**Crystals that contain silicon: density of states near the Fermi level and formation energy**

We calculated the density of states near the Fermi level and formation energy for 18 crystals that contain silicon with PBEsol in VASP, and the results are listed below. One column is different from the rest: the mean atomic mass follows from the formula and is not a calculated result.

```
crystal       structure  mean atomic mass (u)  DOS within 0.2 eV of the Fermi level (states/eV per atom)  formation energy (eV/atom)
CdSiTeC            P3m1                  70.0                                                       0.28                       0.678
Si3Ge3Pb2C2         R3m                  74.1                                                       0.22                       0.496
Si5Pb3               Cm                  95.3                                                       0.34                       0.288
Si4Ge3C              Pm                  42.8                                                       0.15                       0.288
ZnCuSi2          Pmn2_1                  46.3                                                       0.37                       0.183
SiGe5Sn4            R3m                  86.6                                                       0.11                       0.096
MgCrSi               C2                  34.8                                                       0.66                       0.084
SrCd2Si2          P-3m1                  73.7                                                       0.61                      -0.026
Li3Si        Cu3Au type                  12.2                                                       0.50                      -0.089
Co2Pd3Pt2Si          Pm                 106.9                                                       0.95                      -0.146
Ir2Si2Ge         I4/mmm                 102.6                                                       0.37                      -0.298
Nb2CuAuSi4        P-4m2                  69.8                                                       0.18                      -0.467
TiMoSi4            C2/m                  42.7                                                       0.33                      -0.560
Ni3PtSi4           Amm2                  60.4                                                       0.27                      -0.561
Pt3RuSi2Ge2          Pm                 111.0                                                       0.22                      -0.612
HfNb2Si6           C222                  59.2                                                       0.23                      -0.648
TiPt4Si3             Pm                 114.1                                                       0.35                      -0.717
YNi2Si2          I4/mmm                  52.5                                                       0.61                      -0.927
```

The formation energy runs from -0.927 eV/atom for YNi2Si2 up to 0.678 eV/atom for CdSiTeC. Knowing the formation energy of a crystal here does not tell you much about its density of states near the Fermi level. Averaged over the 3 crystals that contain carbon, the formation energy is 0.487 eV/atom. Over all the others, it is -0.293 eV/atom.